Calculated Poisson's ratio, elastic constant C13, elastic constant C11 and elastic constant C33 of crystals that contain sodium

We calculated the Poisson's ratio, elastic constant C13, elastic constant C11 and elastic constant C33 of 11 crystals that contain sodium with PBE, using SIESTA, and collected the results in this table.

| crystal | Poisson's ratio | C13 (GPa) | C11 (GPa) | C33 (GPa) |
|---|---|---|---|---|
| NaHF2 (R-3m) | 0.3202 | 21.71 | 39.06 | 82.2 |
| NaInSe2 (R-3m) | 0.2426 | 18.46 | 81.50 | 56.6 |
| Na2Sn2O3 (R-3m) | 0.2567 | 8.36 | 73.45 | 73.3 |
| NaHgP (P4/nmm) | 0.3399 | 27.38 | 75.89 | 70.3 |
| NaSnP (P6_3mc) | 0.2464 | 13.67 | 72.12 | 38.6 |
| NaLiNb2O4 (P-3m1) | 0.2268 | 38.89 | 380.06 | 235.9 |
| NaZnP (P4/nmm) | 0.2537 | 24.03 | 104.77 | 81.3 |
| NaLuO2 (I4_1/amd) | 0.2630 | 56.99 | 188.29 | 113.6 |
| NaCdP (P6_3mc) | 0.3046 | 4.87 | 90.81 | 30.3 |
| NaLiTa2O4 (P-3m1) | 0.2268 | 41.31 | 411.60 | 236.3 |
| Na2TaNbO6 (P4/mmm) | 0.2589 | 70.79 | 324.54 | 434.8 |

The elastic constant C11 ranges from 39.06 GPa for NaHF2 up to 411.60 GPa for NaLiTa2O4. On the whole, a higher elastic constant C11 goes along with a higher elastic constant C13 in this table. Compare NaCdP with NaHF2. Although the elastic constant C11 of NaCdP is higher (90.81 GPa against 39.06 GPa), its elastic constant C13 is lower, at 4.87 GPa against 21.71 GPa. For the 5 crystals that contain oxygen, the mean elastic constant C11 comes to 275.59 GPa. The remaining crystals average 77.36 GPa.